**Bulk modulus and volume per atom of crystals that contain arsenic**

The table below gives the calculated bulk modulus and volume per atom of 12 crystals that contain arsenic, obtained with PBEsol in VASP.

```
crystal,structure,bulk modulus (GPa),volume per atom (Å³)
AlInBiAs,Pmm2,49,29.808
In4SbAs2P,I-4,54,28.991
In4As3P,Pm,58,27.509
In2BSbAs2,Imm2,64,24.267
AlIn4As3P2,C2,65,25.852
Al2In3As4N,R3m,69,23.341
Al6SbAs3P2,P31m,73,22.959
In2AsP,P4/mmm,77,21.510
SrRhAs,P6_3/mmc,81,22.571
Zn2AsH,P4/mmm,85,13.961
B4Sb2AsP,P3m1,125,15.213
TaRuAs,half-Heusler,210,17.203
```

At the top end, TaRuAs reaches a bulk modulus of 210 GPa, and at the bottom end AlInBiAs has 49 GPa. On the whole, the volume per atom is smaller where the bulk modulus is higher.

One exception is TaRuAs, whose bulk modulus of 210 GPa is higher than the 85 GPa of Zn2AsH, whilst its volume per atom, 17.203 Å³, is larger than 13.961 Å³. Of the crystals listed, 7 contain indium. Their mean bulk modulus is 62 GPa, compared with 115 GPa for the rest.

Bear in mind that some of these crystals exist only on paper, and calculations of this kind do not tell us which can be made.